Crystals that contain gallium: bulk modulus, formation energy and shear modulus

The table lists the bulk modulus, formation energy and shear modulus of 11 crystals that contain gallium, as calculated with PET-OMat-S in UPET 0.3.1.

| crystal | structure | bulk modulus (GPa) | formation energy (eV/atom) | shear modulus (GPa) |
|---|---|---|---|---|
| AlGa3In2Sb6 | Cm | 41.23 | −0.113 | 23.04 |
| AlGa2InSb4 | P1 | 43.56 | −0.126 | 24.50 |
| Al3Ga3Sb4As2 | Pc | 50.24 | −0.202 | 30.41 |
| Al3GaSb2As2 | Fmm2 | 55.43 | −0.264 | 32.63 |
| Ga4Au | Ccce | 58.51 | −0.112 | 13.26 |
| GaIn2As2N | Cm | 67.90 | −0.126 | 33.49 |
| ScTaGa2 | Pmn2_1 | 114.35 | −0.352 | 58.55 |
| GdGa8Ru4 | I4/mmm | 128.17 | −0.337 | 57.44 |
| ScAlGa2N4 | Pm | 161.48 | −0.990 | 79.88 |
| Sc2GaInN4 | Cmmm | 177.40 | −0.864 | 116.40 |
| GaPt9Sn2 | P-3m1 | 196.37 | −0.399 | 55.94 |

As a rule, crystals whose shear modulus is higher have a lower formation energy. The tendency is not followed by GaIn2As2N and Al3Ga3Sb4As2. Although the shear modulus of GaIn2As2N is higher (33.49 GPa against 30.41 GPa), its formation energy is higher than that of Al3Ga3Sb4As2 (−0.126 eV/atom against −0.202 eV/atom).